### Computed mean nearest-neighbour distance and density of selected crystals of two elements

This table holds calculated mean nearest-neighbour distance and density for 10 crystals of two elements. The calculations used RPBE as implemented in SIESTA 5.4.2. Unlike the other columns, the mean atomic mass follows directly from the formula.

```
crystal	structure	mean atomic mass (u)	mean nearest-neighbour distance (Å)	density (g/cm³)
LiAu	NiAs type	102	2.69	8.863
TiP	P6_3/mmc	39	2.49	4.117
Al2Re	CdI2 type	80	2.66	9.009
PtSi	Pnma	112	2.45	11.876
TiO2	Fd-3m	27	1.83	1.766
SiO2	C222_1	20	1.64	2.207
ZnO	rock salt	41	2.18	6.478
ReMo3	Pm-3n	119	2.59	12.307
Co3S4	Fd-3m	44	2.19	4.851
TaRu	P4/mmm	141	2.77	14.404
```

Where the mean atomic mass is higher, the mean nearest-neighbour distance is usually larger too. PtSi has a higher mean atomic mass than Al2Re (112 u against 80 u). Its mean nearest-neighbour distance is nevertheless smaller: 2.45 Å against 2.66 Å. SiO2 sits at the bottom in mean nearest-neighbour distance with 1.64 Å. TaRu sits at the top with 2.77 Å.

Volumes from RPBE tend to be slightly too large, which makes the densities slightly too low.